## Minimum direct gap, density and volume per atom in a set of crystals of space group P3m1 that contain phosphorus

The minimum direct gap, density and volume per atom shown here for 7 crystals of space group P3m1 that contain phosphorus were obtained by calculation, with vdW-DF-C09 as the method and SIESTA 5.4.2 as the program. The column for mean atomic mass is determined by the formula alone, not by the calculations.

```
crystal  minimum direct gap (eV)  density (g/cm³)  volume per atom (Å³)  mean atomic mass (u)
In6AsP5                    0.270              4.8                 26.49                    77
Al3Sb2P                    0.345              3.7                 26.66                    59
Ga6AsP5                    0.978              4.2                 21.11                    54
Al2SbP                     0.316              3.4                 25.03                    52
Al3As2P                    2.187              3.2                 22.54                    44
GaBP2                      0.987              3.7                 16.01                    36
Al6AsP5                    2.009              2.5                 21.32                    33
```

No crystal in the table exceeds In6AsP5 in density, which reaches 4.8 g/cm³ there, and none falls below Al6AsP5, at 2.5 g/cm³. The density and the mean atomic mass tend to move together. A higher density usually comes with a higher mean atomic mass, but not in every case. One exception is GaBP2 compared with Al2SbP. Although the density of GaBP2 is higher, at 3.7 g/cm³ against 3.4 g/cm³, its mean atomic mass of 36 u is lower than the 52 u of Al2SbP. Density is the mean atomic mass over the volume per atom. The atoms of Al2SbP are heavier than those of GaBP2, but the volume per atom is larger by more, 25.03 Å³ against 16.01 Å³, and so Al2SbP ends up less dense. The mean density is 3.2 g/cm³ for the 4 crystals that contain aluminium and 4.2 g/cm³ for all the others.